**Basal-plane phonon-limited resistivity at 300 K and formation energy of crystals of space group I4/mmm**

This brief covers 9 crystals of space group I4/mmm. For each, it gives basal-plane phonon-limited resistivity at 300 K and formation energy. The values come from PBEsol calculations run in the unnamed code.

```
crystal	basal-plane phonon-limited resistivity at 300 K (μΩ cm)	formation energy (eV/atom)
AlCu3	4	-0.20
Al3Cu	5	-0.04
W3Mo2	6	-0.01
PtRhIr2	7	0.04
Ta2W	9	-0.07
Na2PdH2	13	-0.26
BaAl4	19	-0.25
ZrTa2C3	21	-0.77
HfCu2Si2	23	-0.44
```

The highest formation energy belongs to PtRhIr2, at 0.04 eV/atom. The lowest belongs to ZrTa2C3, at -0.77 eV/atom. The basal-plane phonon-limited resistivity at 300 K and the formation energy tend to move in opposite directions. Crystals with a higher basal-plane phonon-limited resistivity at 300 K mostly have a lower formation energy. Not every pair fits. For PtRhIr2, the basal-plane phonon-limited resistivity at 300 K is 7 μΩ cm, higher than the 4 μΩ cm of AlCu3. Its formation energy of 0.04 eV/atom is higher than the -0.20 eV/atom of AlCu3.